### Table of Fermi velocity, maximum atomic spin moment and density of states near the Fermi level: crystals that contain cobalt

Here you will find 6 crystals that contain cobalt together with their Fermi velocity, maximum atomic spin moment and density of states near the Fermi level. Every value comes from a PBEsol calculation run in GPAW 26.7.0.

```
crystal,mean Fermi velocity (×10⁵ m/s),max. spin moment of an atom (μB),DOS within 0.2 eV of the Fermi level (states/eV per atom)
MnCo3 (P4/mmm),1.976,2.81,1.246
MnFeCo2 (C2/m),2.491,2.38,1.243
Co2NiPt (P3m1),3.587,1.79,0.866
Co3Ni (P-6m2),3.052,1.68,0.957
Co3Cu (Pmmm),2.791,1.65,1.101
Al2Co (CdI2 type),4.646,0.49,0.603
```

On the whole, maximum atomic spin moment and density of states near the Fermi level rise together here: a larger maximum atomic spin moment usually comes with a higher density of states near the Fermi level. An example that goes the other way: the maximum atomic spin moment of Co2NiPt (1.79 μB) is larger than that of Co3Cu (1.65 μB), and still Co2NiPt has a lower density of states near the Fermi level, 0.866 states/eV per atom compared with 1.101 states/eV per atom.